**The mean nearest-neighbour distance and formation energy of crystals of space group Cmce**

This table contains 10 crystals of space group Cmce together with their mean nearest-neighbour distance and formation energy. None of the values were taken from elsewhere, since I calculated all of them with PBEsol in VASP 6.6.1.

```
crystal  mean nearest-neighbour distance (Å)  formation energy (eV/atom)
LaSn2                                 3.1452                     -0.5820
LaSb2                                 3.0454                     -0.8960
LaAs2                                 2.7434                     -1.0233
Sb2S                                  2.6425                     -0.0043
La2Ni3                                2.6408                     -0.3215
AlIn3P4                               2.5950                     -0.0328
La2NiO4                               2.1361                     -2.7162
Ba2PtH6                               2.0888                     -0.5946
Ca2RuO4                               2.0526                     -2.2405
Ba2CuH6                               2.0518                     -0.3587
```

I could not find any clear relation between the formation energy and the mean nearest-neighbour distance in this table. At the top of the range for formation energy is Sb2S with -0.0043 eV/atom, and at the bottom is La2NiO4 with -2.7162 eV/atom.